Band gaps of crystals that contain zinc

Using revPBE in FLEUR MaX-R8.1, band gaps were calculated for 8 crystals that contain zinc, and the table gives the results. The crystal structures were relaxed beforehand with another method, PBEsol. The mean atomic mass needs no calculation of the crystal, since the formula fixes it.

```json
[
  {"crystal": "LiZn", "structure": "CsCl type", "band gap (eV)": 0.00, "mean atomic mass (u)": 36.2},
  {"crystal": "Zn3O4", "structure": "Fd-3m", "band gap (eV)": 0.00, "mean atomic mass (u)": 37.2},
  {"crystal": "ZnS", "structure": "zinc blende", "band gap (eV)": 2.34, "mean atomic mass (u)": 48.7},
  {"crystal": "ZnCdSn2O6", "structure": "R3", "band gap (eV)": 1.38, "mean atomic mass (u)": 51.1},
  {"crystal": "ZnSe", "structure": "P4_2/mnm", "band gap (eV)": 1.62, "mean atomic mass (u)": 72.2},
  {"crystal": "CeZn5", "structure": "P6/mmm", "band gap (eV)": 0.00, "mean atomic mass (u)": 77.8},
  {"crystal": "ZnSnTe2", "structure": "P-4m2", "band gap (eV)": 0.00, "mean atomic mass (u)": 109.8},
  {"crystal": "ZnPbTe2", "structure": "P-4m2", "band gap (eV)": 0.31, "mean atomic mass (u)": 131.9}
]
```

The mean atomic mass does not follow the band gap in any clear way across these crystals.